This entry collects minimum direct gap and electron affinity of 10 films with (010) faces that contain oxygen. We calculated everything with PBEsol, using SIESTA. The structures used here were relaxed with r2SCAN first.

| crystal | crystal structure | film | minimum direct gap (eV) | electron affinity (eV) |
|---|---|---|---|---|
| TaVO5(010) | P2_1/m | 9.3 Å | 1.1 | 5.09 |
| ZrSiGe2O8(010) | Cmmm | 9.6 Å | 1.7 | 5.07 |
| SiO2(010) | Cc | 8.7 Å | 1.7 | 4.79 |
| Nb2O5(010) | Pmmn | 19.3 Å | 1.8 | 4.61 |
| TaAsO(010) | P2_1/c | 5.6 Å | 0.5 | 4.61 |
| ZrHfO4(010) | Pc | 15.1 Å | 3.5 | 3.40 |
| HfO2(010) | Pca2_1 | 10.0 Å | 3.7 | 3.39 |
| Na2HfZnO4(010) | C2/m | 6.3 Å | 2.7 | 2.43 |
| ZnPbO2(010) | P2_1/m | 5.5 Å | 2.6 | 2.36 |
| LaLuY2O6(010) | Cm | 3.6 Å | 3.0 | 1.44 |

Of all crystals in the table, HfO2(010) has the largest minimum direct gap (3.7 eV) and TaAsO(010) the smallest minimum direct gap (0.5 eV). Minimum direct gap and electron affinity tend to move in opposite directions here: where the minimum direct gap is larger, the electron affinity is mostly smaller. Compare ZrHfO4(010) with ZnPbO2(010): minimum direct gap is 3.5 eV and 2.6 eV, electron affinity is 3.40 eV and 2.36 eV. So ZrHfO4(010) has the larger minimum direct gap but the larger electron affinity. ZrSiGe2O8(010) and TaAsO(010) are another exception: ZrSiGe2O8(010) has the larger minimum direct gap (1.7 eV against 0.5 eV), yet its electron affinity is larger than that of TaAsO(010) (5.07 eV against 4.61 eV). Splitting the table: the 3 crystals that contain hafnium average 3.3 eV in minimum direct gap, the rest 1.8 eV.